The mean nearest-neighbour distance and formation energy of 10 crystals of space group R3m were computed at the PET-OMat-S level with UPET 0.3.1. The table below gives the results. The mean atomic mass in the table was not a calculated result but followed from the formula.

| crystal | mean nearest-neighbour distance (Å) | mean atomic mass (u) | formation energy (eV/atom) |
|---|---|---|---|
| InB4PN4 | 1.6820 | 24.51 | −0.232 |
| KVSe2 | 2.7653 | 62.00 | −0.868 |
| Ga2In2AsP3 | 2.4807 | 67.12 | −0.266 |
| Ta2Si3Ge3C2 | 2.1835 | 68.81 | 0.322 |
| ZnAlSbSe | 2.5381 | 73.27 | −0.411 |
| Y3ZnTlAsP3 | 2.6522 | 78.26 | −0.806 |
| TiCuRu2 | 2.6655 | 78.39 | 0.127 |
| Ni4CuAgSn2 | 2.5741 | 80.45 | 0.018 |
| NaBiSeS | 2.9119 | 85.75 | −0.736 |
| Cd3PbTe2Se2 | 2.9701 | 119.70 | −0.392 |

Of all entries, Cd3PbTe2Se2 gave the largest mean nearest-neighbour distance (2.9701 Å) and InB4PN4 the smallest (1.6820 Å). Crystals with a larger mean nearest-neighbour distance mostly had a higher mean atomic mass as well. KVSe2 and ZnAlSbSe went against this tendency. KVSe2 had the larger mean nearest-neighbour distance (2.7653 Å against 2.5381 Å), yet its mean atomic mass (62.00 u) was lower than that of ZnAlSbSe (73.27 u).